This table collects the calculated density of states near the Fermi level and work function of 12 films with (001) faces. All values come from PBE calculations carried out in SIESTA. The structures used had previously been relaxed with PBEsol.

```
crystal        crystal structure                     film  DOS within 0.2 eV of the Fermi level (states/eV per atom)  work function (eV)
NbC(001)               rock salt                    6.7 Å                                                       0.38                 3.3
ZrRuP(001)                  Pnma                    7.3 Å                                                       0.86                 3.0
TiTa2Si6(001)               C222                    6.6 Å                                                       0.95                 4.0
Co(001)                    Fd-3m                    4.3 Å                                                       1.33                 3.9
MoP4(001)                   C2/c                    5.4 Å                                                       0.43                 5.0
PtSn4(001)                  Ccce                    9.6 Å                                                       0.54                 4.2
NiS2(001)                   Pa-3                   11.0 Å                                                       0.70                 4.8
YSb(001)               rock salt                    9.2 Å                                                       0.13                 3.7
Cu4Pt(001)                  Immm                    6.5 Å                                                       0.43                 4.1
Fe2C(001)                   Pnnm                    4.2 Å                                                       0.89                 4.2
Hf2NbN3(001)                Immm                    4.7 Å                                                       0.70                 3.2
PdPt3Ru(001)                   –  14 Å, Pd at the surface                                                       1.14                 4.4
```

Of the crystals listed, Co(001) has the highest density of states near the Fermi level (1.33 states/eV per atom) and YSb(001) the lowest density of states near the Fermi level (0.13 states/eV per atom). In this table the work function and the density of states near the Fermi level show no clear relation.